## Electron affinity and mean nearest-neighbour distance of films that contain phosphorus

Below are calculated values of the electron affinity and mean nearest-neighbour distance for 13 films that contain phosphorus, obtained with r2SCAN in VASP.

| crystal | crystal structure | film | electron affinity (eV) | mean nearest-neighbour distance (Å) |
|---|---|---|---|---|
| Ga2PN(11-20) | R3m | 5.3 Å | 4.43 | 2.0089 |
| OsP2(010) | Pnnm | 17.7 Å | 4.87 | 2.2591 |
| AlGa3InP5(11-20) | R3m | 5.9 Å | 4.87 | 2.3542 |
| AlGa2As2P(010) | Cm | 7.9 Å | 4.05 | 2.3691 |
| Al5SbAs2P2(010) | Imm2 | 6.0 Å | 5.02 | 2.4167 |
| Al2GaInSb2P2(010) | Cm | 8.3 Å | 3.71 | 2.4487 |
| Al4Sb2AsP(010) | Cm | 10.4 Å | 4.42 | 2.4537 |
| In3AsP2(11-20) | P3m1 | 4.2 Å | 3.50 | 2.5084 |
| SrZn2P2(11-20) | P-3m1 | 6.1 Å | 2.89 | 2.5085 |
| InP(11-20) | wurtzite | 6.2 Å | 4.13 | 2.5253 |
| Al4InSb4P(100) | I-4 | 19.2 Å | 4.38 | 2.5688 |
| SrZrPI(11-20) | R3m | 4.0 Å | 2.49 | 2.7309 |
| Ba2PCl(11-20) | R-3m | 4.6 Å | 1.36 | 2.9825 |

Of all the crystals listed, Ba2PCl(11-20) has the largest mean nearest-neighbour distance (2.9825 Å) and Ga2PN(11-20) the smallest (2.0089 Å). The electron affinity and the mean nearest-neighbour distance broadly move in opposite directions: a larger electron affinity usually comes with a smaller mean nearest-neighbour distance. A counterexample is Al5SbAs2P2(010), whose electron affinity (5.02 eV) is larger than that of Ga2PN(11-20) (4.43 eV) but whose mean nearest-neighbour distance (2.4167 Å) is larger than the value for Ga2PN(11-20) (2.0089 Å). The same holds for Al4Sb2AsP(010) relative to AlGa2As2P(010), where the electron affinity is larger for Al4Sb2AsP(010) (4.42 eV versus 4.05 eV) while the mean nearest-neighbour distance is larger for Al4Sb2AsP(010), at 2.4537 Å against 2.3691 Å. Although the electron affinity is almost identical for Ga2PN(11-20) (4.43 eV) and Al4Sb2AsP(010) (4.42 eV), the mean nearest-neighbour distance is 2.0089 Å for the former and 2.4537 Å for the latter.